Here we collect mean nearest-neighbour distance and surface energy of 7 films that contain magnesium, each value calculated with SevenNet-l3i5+D3(BJ) using SevenNet.

| crystal | crystal structure | film | mean nearest-neighbour distance (Å) | surface energy (J/m²) |
|---|---|---|---|---|
| MgSiO3(11-20) | R3c | 7.3 Å | 1.73 | 1.473 |
| Mg4ZnO5(100) | C2/m | 4.3 Å | 1.89 | 3.263 |
| MgZnCdO3(100) | P2_1/m | 16.4 Å | 2.11 | 1.948 |
| MgGeN2(11-20) | P3m1 | 9.6 Å | 1.87 | 1.413 |
| MgZnO2(11-20) | R-3m | 4.5 Å | 2.03 | 2.218 |
| MgPbO2(100) | P4/nmm | 8.0 Å | 2.08 | 0.911 |
| MgO(110) | rock salt | 13.5 Å | 2.07 | 2.633 |

We find no clear link between the mean nearest-neighbour distance and the surface energy for these crystals. For the 3 entries that contain zinc, the mean surface energy comes to 2.476 J/m². The other entries give 1.607 J/m².